For 13 crystals of space group P4mm, the Fermi velocity and mean nearest-neighbour distance were calculated with r2SCAN in GPAW and collected in the table below. The mean atomic mass in the table was not a result of the calculations but followed from the formula.

| crystal | mean Fermi velocity (×10⁵ m/s) | mean nearest-neighbour distance (Å) | mean atomic mass (u) |
|---|---|---|---|
| TiAlNiRu | 4.102 | 2.57 | 58.65 |
| TiCu2Mo | 2.089 | 2.61 | 67.73 |
| Al2CuIr | 4.408 | 2.51 | 77.43 |
| Al2CuPt | 8.442 | 2.59 | 78.15 |
| Pd2SiGe | 7.902 | 2.50 | 78.39 |
| TiTaAlRu | 2.571 | 2.70 | 89.22 |
| TiCu2W | 2.286 | 2.60 | 89.70 |
| TaAlNiRu | 3.560 | 2.59 | 91.92 |
| TiTaCuRu | 2.739 | 2.65 | 98.36 |
| ScTaZnPt | 4.038 | 2.79 | 121.59 |
| TiTaZnPt | 3.785 | 2.75 | 122.32 |
| LuTaZnPt | 4.037 | 2.81 | 154.09 |
| HfTaZnPt | 4.104 | 2.81 | 154.97 |

A higher mean atomic mass tended to go with a larger mean nearest-neighbour distance in this table. Not every pair followed it. Pd2SiGe had a higher mean atomic mass than TiCu2Mo (78.39 u against 67.73 u), but a mean nearest-neighbour distance of 2.50 Å, which was smaller than the 2.61 Å of TiCu2Mo.